Table of net spin moment per atom outside the frozen 4f shells and formation energy for crystals of space group Fm-3m

This table covers net spin moment per atom outside the frozen 4f shells and formation energy for 6 crystals of space group Fm-3m. The numbers come from calculations. They were run in VASP 6.6.1 with PBE. The atomic mass column needs no calculation. The formula fixes it.

| crystal | net moment per atom, without frozen 4f (μB) | mean atomic mass (u) | formation energy (eV/atom) |
|---|---|---|---|
| Ho6Mn8Fe15 | 1.394 | 78.2 | 0.03 |
| Sm2Fe8Co13B6 | 1.086 | 54.4 | -0.12 |
| Tm2Mn21B6 | 0.857 | 53.7 | -0.13 |
| Tb6Mn23P | 0.764 | 74.9 | 0.00 |
| Pr3Ni20Ge6 | 0.000 | 70.1 | -0.25 |
| Tm6Ga16Ni7 | 0.000 | 87.6 | -0.51 |

A larger net spin moment per atom outside the frozen 4f shells mostly goes with a higher formation energy. The link is not strict. Sm2Fe8Co13B6 and Tb6Mn23P break this trend. Sm2Fe8Co13B6 has the larger net spin moment per atom outside the frozen 4f shells of the two, 1.086 μB against 0.764 μB. Yet its formation energy is lower: -0.12 eV/atom against 0.00 eV/atom.

Averages help here. The 3 crystals that contain manganese reach a mean formation energy of -0.03 eV/atom. The rest give a mean of -0.29 eV/atom. Among these crystals, Ho6Mn8Fe15 has the highest formation energy. Tm6Ga16Ni7 has the lowest one.